Computed maximum atomic spin moment, formation energy and band gap for crystals of space group C2/m that contain sulfur

The maximum atomic spin moment, formation energy and band gap below are computed values. We got them with PBEsol in the unnamed code, for 9 crystals of space group C2/m that contain sulfur.

| crystal | max. spin moment of an atom (μB) | formation energy (eV/atom) | band gap (eV) |
|---|---|---|---|
| Mn2ZnS3 | 3.90 | −0.47 | 0.0 |
| Mn2CrS3 | 2.89 | −0.61 | 0.0 |
| Mn2NiS4 | 1.04 | −0.63 | 0.0 |
| Cr2NiS4 | 2.24 | −0.65 | 0.0 |
| TiVSn2S8 | 0.83 | −0.71 | 0.0 |
| LiFeS2 | 0.99 | −0.76 | 0.0 |
| NbV3S8 | 0.84 | −0.90 | 0.0 |
| TiCr2S4 | 2.41 | −0.97 | 0.0 |
| Ti2MnSe2S2 | 3.26 | −1.15 | 0.0 |

Sort by the formation energy and look at the maximum atomic spin moment. It jumps around. No clear relation.